## Crystals that contain iron: density and Poisson's ratio

Below are the density and Poisson's ratio of 14 crystals that contain iron. All values were calculated at the PET-OMat-S level with UPET.

| crystal | structure | density (g/cm³) | Poisson's ratio |
|---|---|---|---|
| MnFe2PdPt2 | P4/mmm | 12.87 | 0.31 |
| FePb2 | rutile | 10.73 | 0.31 |
| HfFeCo3Ni3 | P4mm | 10.20 | 0.30 |
| Fe3Co2Ni6Pd | Pm | 9.00 | 0.31 |
| FeCo4Ni3 | P-4m2 | 8.89 | 0.28 |
| Fe2Co5 | C2/m | 8.67 | 0.34 |
| FeNi | P4/mmm | 8.50 | 0.29 |
| Mn2Fe2CoNi | P4mm | 8.04 | 0.25 |
| AlFe2Sn | R-3m | 7.89 | 0.28 |
| V3Fe3Co2 | P-4m2 | 7.68 | 0.32 |
| Ce4MnFe3Si4 | P-4m2 | 6.80 | 0.34 |
| La3Al2FeO9 | Cmmm | 6.63 | 0.22 |
| Ti2MnFe | P4/mmm | 6.56 | 0.31 |
| Ti4CrFe2Ni | R3m | 6.51 | 0.32 |

The Poisson's ratio does not follow the density in any recognisable pattern here. Although the density is almost identical for La3Al2FeO9 (6.63 g/cm³) and Ti4CrFe2Ni (6.51 g/cm³), the Poisson's ratio differs markedly: 0.22 against 0.32. Ti4CrFe2Ni shows the lowest density (6.51 g/cm³), and MnFe2PdPt2 the highest (12.87 g/cm³).